### Calculated maximum atomic spin moment and work function for films with (100) faces

Below are the calculated maximum atomic spin moment and work function of 9 films with (100) faces. The calculations used PBEsol as implemented in VASP.

| crystal | crystal structure | film | max. spin moment of an atom (μB) | work function (eV) |
|---|---|---|---|---|
| GdNiSi(100) | P4/nmm | 8.0 Å | 6.869 | 3.27 |
| Mn2As(100) | P4/nmm | 8.9 Å | 3.047 | 4.10 |
| VMnO4(100) | Cmmm | 12.6 Å | 2.620 | 6.30 |
| CoRh(100) | C2/m | 4.2 Å | 1.951 | 5.17 |
| AlCoPt(100) | I4mm | 4.1 Å | 1.790 | 4.55 |
| VPd3(100) | I4/mmm | 3.8 Å | 1.177 | 4.98 |
| ThFe2Si2(100) | I4/mmm | 6.0 Å | 0.981 | 4.17 |
| Ni2Pd(100) | Immm | 3.9 Å | 0.850 | 4.68 |
| Sr2NbRuO6(100) | I4/m | 8.4 Å | 0.796 | 4.03 |

No clear connection between maximum atomic spin moment and work function can be seen among these crystals. The largest work function in the table belongs to VMnO4(100) (6.30 eV), the smallest to GdNiSi(100) (3.27 eV).